This entry collects calculated values of the density, volume per atom and lattice parameter c for 14 crystals of space group R3 that contain oxygen. All calculations were carried out in SIESTA at the BLYP level. As a rule, BLYP yields slightly larger volumes than measured, and the densities come out slightly too low as a result.

```
crystal     density (g/cm³)  volume per atom (Å³)   c (Å)
Hf2AlCuO6               7.8                11.643  13.946
ScGa2BiO6               6.5                12.552  14.348
HfTiAlCuO6              6.2                10.972  13.862
Al3BiO6                 6.0                10.768  13.730
Mn2CdSnO6               5.9                12.387  14.508
Mn2CoSnO6               5.7                11.210  14.026
Mn2FeSnO6               5.5                11.529  14.023
Na2TaNbO6               5.5                12.619  13.973
Sc3BiO6                 5.4                13.466  14.817
KNaTaNbO6               5.4                13.301  14.085
CrFe3O6                 5.0                10.380  13.965
V3CrO6                  4.8                10.324  13.973
Ti2AlCuO6               4.5                10.447  13.813
NaLiNb2O6               4.3                12.172  14.176
```

- At the upper end of the density values stands Hf2AlCuO6, with 7.8 g/cm³. At the lower end stands NaLiNb2O6, with 4.3 g/cm³.
- No consistent relation between the volume per atom and the density can be seen in these data.
- The relation used here is that density equals mean atomic mass divided by volume per atom. Expressed in u and Å³, this ratio is multiplied by 1.6605 to give g/cm³.
- With almost equal volume per atom, namely 11.643 Å³ for Hf2AlCuO6 and 11.529 Å³ for Mn2FeSnO6, the two crystals nevertheless show a clear difference in density: 7.8 g/cm³ and 5.5 g/cm³.